Each row of the table is one of 10 films with (010) faces. The work function, surface energy, density of states near the Fermi level and mean nearest-neighbour distance are given for each. The calculations used PBE and were run in the unnamed plane-wave code.

| crystal | crystal structure | film | work function (eV) | surface energy (J/m²) | DOS within 0.2 eV of the Fermi level (states/eV per atom) | mean nearest-neighbour distance (Å) |
|---|---|---|---|---|---|---|
| BaCa5(010) | C2/m | 12.0 Å | 2.826 | 0.51 | 1.4 | 3.939 |
| Pt3Te4Se2(010) | Cm | 6.0 Å | 5.123 | 0.65 | 0.5 | 2.564 |
| Nb2Se3(010) | P2_1/m | 6.9 Å | 4.842 | 0.73 | 0.5 | 2.498 |
| Si6Ge2SnC3(010) | Cm | 16.2 Å | 4.742 | 1.16 | 0.2 | 2.043 |
| TiNbGe4(010) | Amm2 | 5.6 Å | 4.444 | 1.44 | 0.8 | 2.623 |
| WMoSi2Ge2(010) | Amm2 | 9.3 Å | 4.319 | 1.87 | 0.5 | 2.557 |
| Ni2SiGe(010) | Pmc2_1 | 17.2 Å | 4.360 | 1.88 | 0.4 | 2.308 |
| CoNiGe2(010) | Pmn2_1 | 10.7 Å | 4.644 | 2.08 | 0.8 | 2.362 |
| TaNb2N3(010) | Amm2 | 5.9 Å | 4.138 | 2.87 | 0.6 | 2.119 |
| LuRuB4(010) | Pbam | 11.4 Å | 4.497 | 2.90 | 0.3 | 1.952 |

A rough rule holds in this set. A higher density of states near the Fermi level tends to come with a larger mean nearest-neighbour distance. Treat it as a tendency only. Not every pair follows the trend. For CoNiGe2(010) the density of states near the Fermi level is 0.8 states/eV per atom and the mean nearest-neighbour distance is 2.362 Å. For Pt3Te4Se2(010) they are 0.5 states/eV per atom and 2.564 Å. So CoNiGe2(010) has the higher density of states near the Fermi level, but its mean nearest-neighbour distance is smaller. In this set, BaCa5(010) has the highest density of states near the Fermi level: 1.4 states/eV per atom. Si6Ge2SnC3(010) lies at the other end, with 0.2 states/eV per atom.